Here we collect the outward shift of the neighbours, maximum gap near the Fermi level and defect formation energy of 13 indium vacancies. The values come from calculations with r2SCAN, run in VASP.

```
crystal	crystal structure	defect	mean outward shift of neighbours (Å)	max. gap near the Fermi level (eV)	defect formation energy (eV)
InBO3	R-3c	In vacancy, cell of 39 atoms	0.11	3.3	10.553
Sc2GaInO6	R3	In vacancy, cell of 39 atoms	0.18	3.1	8.260
Mg3In2SiO8	Cm	In vacancy (site 1 of 2), cell of 27 atoms	0.16	2.3	9.508
ScZnInO4	R3m	In vacancy, cell of 27 atoms	0.28	2.1	9.276
ScInN2	P2/m	In vacancy (site 2 of 2), cell of 23 atoms	0.11	2.0	5.460
YScInN3	P3m1	In vacancy, cell of 23 atoms	0.12	1.8	5.763
AlInO3	Cm	In vacancy (4-fold site), cell of 29 atoms	0.09	1.5	7.446
Al2InSb3	Imm2	In vacancy, cell of 29 atoms	-0.34	1.0	3.008
InCuGeSe4	I-4	In vacancy, cell of 34 atoms	-0.18	1.0	3.550
InAgS2	I-42d	In vacancy, cell of 31 atoms	-0.09	1.0	4.766
AlInAs2	R3m	In vacancy, cell of 27 atoms	-0.27	0.8	3.679
AlIn2N3	P3m1	In vacancy (site 2 of 2), cell of 23 atoms	0.13	0.6	5.725
InAlN2	P3m1	In vacancy (site 1 of 3), cell of 35 atoms	0.06	0.3	5.767
```

- In this table, the outward shift of the neighbours of the In vacancy in ScZnInO4 is the largest, at 0.28 Å. That of the In vacancy in Al2InSb3 is the smallest, at −0.34 Å.
- The outward shift of the neighbours and the defect formation energy tend to rise together. A larger outward shift of the neighbours usually goes with a higher defect formation energy.
- An exception is the In vacancy in Sc2GaInO6. Its outward shift of the neighbours of 0.18 Å is larger than the 0.11 Å of the In vacancy in InBO3. Its defect formation energy of 8.260 eV is lower than the 10.553 eV of the In vacancy in InBO3.

The defect energies assume neutral defects. Atoms are exchanged with the pure elements.